The table lists the minimum optical phonon frequency and band gap of 9 crystals that contain magnesium. All values were calculated with PBEsol in Quantum ESPRESSO.

| crystal | structure | min. optical phonon at Γ (cm⁻¹) | band gap (eV) |
|---|---|---|---|
| MgC2 | rutile | -104.8 | 2.3 |
| Ca2MgSe3 | Immm | 92.2 | 2.1 |
| MgZn3O4 | Pm | 89.1 | 1.3 |
| Mg2C | antifluorite | 374.1 | 0.7 |
| MgZnAl4Te8 | F-43m | 52.5 | 0.6 |
| MgMnTeSe | Pmm2 | 53.8 | 0.6 |
| LaMg2 | cubic Laves | 59.1 | 0.0 |
| Li2MgTl | Heusler | 133.8 | 0.0 |
| Mg2AgSb | Heusler | 65.5 | 0.0 |

In this table, the minimum optical phonon frequency and the band gap show no clear relation.

Negative values in the table denote imaginary frequencies. An imaginary frequency means that the structure is not stable in this form.